**Calculated elastic constant C33 and shear modulus of crystals of space group P6/mmm**

This memo covers 11 crystals of space group P6/mmm. Their elastic constant C33 and shear modulus were calculated with VASP using r2SCAN, and the results are tabulated below.

| crystal | C33 (GPa) | shear modulus (GPa) |
|---|---|---|
| ZrB2 | 441 | 238.5 |
| WO3 | 609 | 120.9 |
| YGa2 | 117 | 63.5 |
| ThLaRu6B4 | 374 | 103.4 |
| ThRu3B2 | 404 | 109.2 |
| YB2 | 359 | 157.2 |
| WSe3 | 159 | 33.0 |
| ThAg2 | 116 | 37.0 |
| LaAg2 | 52 | 16.4 |
| ScB2 | 394 | 202.6 |
| CoSn | 294 | 81.4 |

Crystals whose shear modulus is higher mostly show a higher elastic constant C33 as well. This does not hold for every pair. YB2 has the higher shear modulus (157.2 GPa against 109.2 GPa for ThRu3B2), yet its elastic constant C33 is lower: 359 GPa against 404 GPa.

For the 5 entries that contain boron, the mean elastic constant C33 is 394 GPa. The remaining entries have a mean of 224 GPa. WO3 shows the highest elastic constant C33 in the table, at 609 GPa, whilst LaAg2 shows the lowest, at 52 GPa.